We calculated the net spin moment per atom and degree of spin polarisation near the Fermi level of 8 crystals that contain silicon with revPBE, using FLEUR MaX-R8.1. The results are collected in the table. The crystal structures had been relaxed with PBE before these calculations. The mean atomic mass is given by the formula of each crystal and was not computed.

| crystal | structure | net moment per atom (μB) | mean atomic mass (u) | degree of spin polarisation (%) |
|---|---|---|---|---|
| TiSi2 | fluorite | 0.063 | 34.7 | 10 |
| Fe3Si | Pm-3n | 1.635 | 48.9 | 10 |
| MnSi2 | fluorite | 0.590 | 37.0 | 33 |
| MnSi | P2_13 | 0.483 | 41.5 | 56 |
| CoSi | CsCl type | 0.319 | 43.5 | 58 |
| CoNiSi | half-Heusler | 0.499 | 48.6 | 65 |
| MnSi2 | I4/mmm | 0.312 | 37.0 | 73 |
| DyTiSi | P4/nmm | 1.680 | 79.5 | 81 |

The largest net spin moment per atom in the table belongs to DyTiSi, at 1.680 μB. The smallest belongs to TiSi2, at 0.063 μB. On the whole, a higher mean atomic mass goes together with a larger net spin moment per atom in this table.

The tendency does not hold for CoSi and MnSi2 (fluorite). With 43.5 u against 37.0 u, CoSi has the higher mean atomic mass, but with 0.319 μB against 0.590 μB, its net spin moment per atom is smaller. Compare Fe3Si and CoNiSi. Their mean atomic mass is close (48.9 u against 48.6 u), their net spin moment per atom is not (1.635 μB against 0.499 μB).